This table collects 9 gallium-doped crystals that contain tungsten. Their distance to the site's neighbours, substitution energy and density of states near the Fermi level were calculated with VASP 6.6.1 at the PBEsol level.

| crystal | crystal structure | defect | mean distance to neighbours (Å) | substitution energy (eV) | DOS within 0.4 eV of the Fermi level (states/eV per atom) |
|---|---|---|---|---|---|
| TiAl6W | C2/m | Ga-doped, cell of 24 atoms | 2.7793 | 0.0 | 0.3 |
| TaWSi2Ge2 | Amm2 | Ga-doped, cell of 36 atoms | 2.6974 | 0.2 | 0.3 |
| Ti2Al9W | P4/mmm | Ga-doped, cell of 24 atoms | 2.7995 | 0.0 | 0.6 |
| WMoSi3Ge | P4mm | Ga-doped, cell of 24 atoms | 2.6716 | 0.5 | 0.2 |
| WSiGe | I4mm | Ga-doped, cell of 27 atoms | 2.6694 | −0.1 | 0.2 |
| W3Si5Ge | Cm | Ga-doped, cell of 27 atoms | 2.6511 | 0.6 | 0.2 |
| Al5CoW2 | P4/mmm | Ga-doped, cell of 32 atoms | 2.7776 | 0.2 | 0.5 |
| PtRhW6 | P4/mmm | Ga-doped, cell of 32 atoms | 2.7904 | 0.5 | 0.8 |
| WGe2SnO8 | Cmm2 | Ga-doped, cell of 24 atoms | 1.9960 | −1.3 | 0.2 |

We see no clear connection between substitution energy and density of states near the Fermi level across these crystals. Among the crystals in the table, Ga-doped W3Si5Ge has the highest substitution energy at 0.6 eV, and Ga-doped WGe2SnO8 has the lowest at −1.3 eV.

All defects here carry no charge. Their energies refer to atoms exchanged with the pure elements.